**Computed Drude plasma energy, basal-plane product of resistivity and mean free path and mean nearest-neighbour distance of crystals of three elements**

We ran rev-vdW-DF2 calculations in VASP on 9 crystals of three elements, and the table shows the resulting Drude plasma energy, basal-plane product of resistivity and mean free path and mean nearest-neighbour distance. The mean atomic mass is not a result of the calculations but follows directly from the chemical formula.

```
crystal,Drude plasma energy (eV),mean atomic mass (u),basal-plane product of resistivity and mean free path (×10⁻¹⁶ Ω m²),mean nearest-neighbour distance (Å)
HfPdTe4 (P-3m1),2.548,132.6,32.267,2.793
ZrPdTe4 (P-3m1),2.691,118.0,28.732,2.805
ZrMoTe4 (P-6m2),1.948,116.3,31.388,2.823
TiPdTe4 (P-3m1),2.582,110.8,25.051,2.741
NaSn2As2 (R-3m),2.798,82.1,27.419,2.788
TiMoSe4 (P-3m1),2.568,76.6,22.019,2.552
ZrTaC2 (P4/mmm),6.280,74.0,10.334,2.276
NaAl2As2 (R-3m),3.083,45.4,26.128,2.583
NaMg2As2 (R-3m),3.234,44.3,67.871,2.703
```

ZrTaC2 shows the highest Drude plasma energy in this set, 6.280 eV, and ZrMoTe4 the lowest, 1.948 eV. On the whole, the mean atomic mass runs against the Drude plasma energy: where the Drude plasma energy is higher, the mean atomic mass tends to be lower. ZrPdTe4 and TiMoSe4 break the pattern: ZrPdTe4 has the higher Drude plasma energy of the two (2.691 eV versus 2.568 eV), and still its mean atomic mass (118.0 u) is higher than that of TiMoSe4 (76.6 u). A similar Drude plasma energy does not guarantee a similar mean atomic mass, as HfPdTe4 and TiMoSe4 show. Their Drude plasma energy values are 2.548 eV and 2.568 eV, but their mean atomic mass values are 132.6 u and 76.6 u. Averaged over the 4 crystals that contain tellurium, the Drude plasma energy is 2.442 eV, compared with 3.593 eV for the rest.